The table lists density and volume per atom for 7 crystals that contain chromium. All values were calculated with PET-OMat-S in UPET. Whether each crystal can be made is a separate question. Calculations like these leave it open. Some of the crystals exist only on paper.

```
crystal	structure	density (g/cm³)	volume per atom (Å³)
CrNi3	I4/mmm	8.65	10.952
CrFe4	C2/m	8.01	11.413
CrCo2Ge	Heusler	8.49	11.856
NbCrW2As2	P4mm	11.57	15.840
VCrS4	Cmmm	3.62	17.695
CrFeOs2Sb6As2	Cm	9.29	20.392
Eu2MnCrAs4	Imm2	7.15	20.631
```

Compare the two ends. Eu2MnCrAs4 shows the largest volume per atom, 20.631 Å³. CrNi3 shows the smallest volume per atom, 10.952 Å³. Compare density with volume per atom. No clear pattern emerges in this table. Density is the mean atomic mass divided by the volume per atom. With mass in u and volume in Å³, multiply by 1.6605 to get g/cm³.